Mean nearest-neighbour distance, minimum optical phonon frequency, density and maximum zone-centre phonon frequency without LO shift in crystals that contain phosphorus

This table covers 10 crystals that contain phosphorus. Its columns give the mean nearest-neighbour distance, minimum optical phonon frequency, density and maximum zone-centre phonon frequency without LO shift. The numbers come from SevenNet-0 calculations run in SevenNet.

```
crystal,structure,mean nearest-neighbour distance (Å),min. optical phonon at Γ (cm⁻¹),density (g/cm³),"max. phonon at Γ, no LO shift (cm⁻¹)"
Ca3PF3,Pm-3m,2.67,-96.6,2.280,388
FePI,Pmn2_1,2.40,84.1,6.493,363
SrCd2P2,P-3m1,2.76,67.7,5.081,241
EuScMn4P4,P2/m,2.37,96.1,5.605,362
Gd2GaAu2P,P-6m2,2.76,-37.1,10.435,237
Na2Mg3P2S,P4/mmm,2.63,57.2,2.292,378
Al5AsP4,I-4m2,2.39,82.6,2.602,422
Cr2PCl,P-4m2,2.34,45.3,3.450,395
AlGaInP3,Imm2,2.42,75.4,3.742,391
Ga2AsP,P3m1,2.41,51.8,4.579,334
```

There is a tendency in the table. Crystals with a higher maximum zone-centre phonon frequency without LO shift generally show a lower density. It holds for most crystals, but not necessarily for all. Be careful with this trend. For FePI, the maximum zone-centre phonon frequency without LO shift is 363 cm⁻¹ and the density is 6.493 g/cm³. For SrCd2P2, the maximum zone-centre phonon frequency without LO shift is 241 cm⁻¹ and the density is 5.081 g/cm³. Here the higher maximum zone-centre phonon frequency without LO shift comes with a density that is higher. The same kind of exception appears with Al5AsP4 and Ca3PF3. With 422 cm⁻¹, Al5AsP4 has the higher maximum zone-centre phonon frequency without LO shift of the two, since Ca3PF3 has 388 cm⁻¹. Its density, however, is higher. It is 2.602 g/cm³ for Al5AsP4 and 2.280 g/cm³ for Ca3PF3. Check the table for negative phonon frequencies first. A negative number marks an imaginary frequency. If the table has one, the structure is not stable as it stands.